Crystals that contain aluminium: effective electron mass and volume per atom

This table holds 13 crystals that contain aluminium. For each one it gives the effective electron mass and volume per atom, as calculated with PBE in Quantum ESPRESSO. With PBE, calculated volumes tend to be a little larger than measured volumes, and densities a little lower.

| crystal | electron mass (mₑ) | volume per atom (Å³) |
|---|---|---|
| La2LuAlO6 (Pm) | 0.534 | 15.202 |
| Al3In5N8 (P3m1) | 0.081 | 13.918 |
| AlBiO3 (R3m) | 0.331 | 11.586 |
| ScAlGa2O6 (R-3) | 0.356 | 10.156 |
| YAl5N6 (P3m1) | 0.368 | 11.788 |
| YAlN2 (I4_1/amd) | 0.352 | 12.059 |
| Sc2Al2GaN5 (C2/m) | 0.469 | 9.979 |
| Al2InAsP2 (P3m1) | 0.356 | 23.473 |
| AlInAs2 (P-4m2) | 0.034 | 26.340 |
| AlIn2As2P (I-4m2) | 0.037 | 26.360 |
| ScAlN2 (R-3m) | 0.375 | 9.989 |
| NbAlSi2O8 (I-4m2) | 1.545 | 9.919 |
| AlGa3P4 (Cm) | 0.191 | 20.908 |

The effective electron mass is largest for NbAlSi2O8 (1.545 mₑ) and smallest for AlInAs2 (0.034 mₑ). In most cases, a crystal with a larger volume per atom has a smaller effective electron mass. This is a tendency, not a law. Among the departures from this tendency is La2LuAlO6. Its volume per atom of 15.202 Å³ exceeds the 10.156 Å³ of ScAlGa2O6, whereas its effective electron mass (0.534 mₑ) is larger than the 0.356 mₑ found for ScAlGa2O6. Compare Al2InAsP2 with Al3In5N8 as well. Their volumes per atom are 23.473 Å³ and 13.918 Å³, so the volume per atom of Al2InAsP2 is larger. Their effective electron masses are 0.356 mₑ and 0.081 mₑ. The effective electron mass of Al2InAsP2 is thus larger, which again goes against the trend. Compare ScAlN2 with NbAlSi2O8. Their volume per atom is close, 9.989 Å³ and 9.919 Å³. But the effective electron mass is 0.375 mₑ for ScAlN2 and 1.545 mₑ for NbAlSi2O8. Of the crystals here, 4 contain oxygen. For them the mean effective electron mass is 0.692 mₑ, against 0.251 mₑ for the others.